Effective electron mass, effective hole mass and minimum direct gap across crystals of space group Pnma

The table lists the effective electron mass, effective hole mass and minimum direct gap of 6 crystals of space group Pnma, calculated with PBE in VASP. These calculations use structures previously relaxed with PBEsol.

```
crystal,electron mass (mₑ),hole mass (mₑ),minimum direct gap (eV)
Ba2SnO4,0.40,1.339,2.94
SrCaO2,0.58,1.311,3.23
SrSnS3,0.66,0.823,1.07
BaF2,0.78,2.272,7.15
PbF2,0.88,1.752,4.56
MgZrO3,1.07,0.882,4.09
```

BaF2 tops the table in effective hole mass with 2.272 mₑ. SrSnS3 sits at the bottom with 0.823 mₑ. Crystals with a larger minimum direct gap mostly have a larger effective hole mass as well. Compare MgZrO3 and Ba2SnO4. The minimum direct gap of MgZrO3 is larger, 4.09 eV against 2.94 eV, yet its effective hole mass of 0.882 mₑ is smaller than the 1.339 mₑ of Ba2SnO4.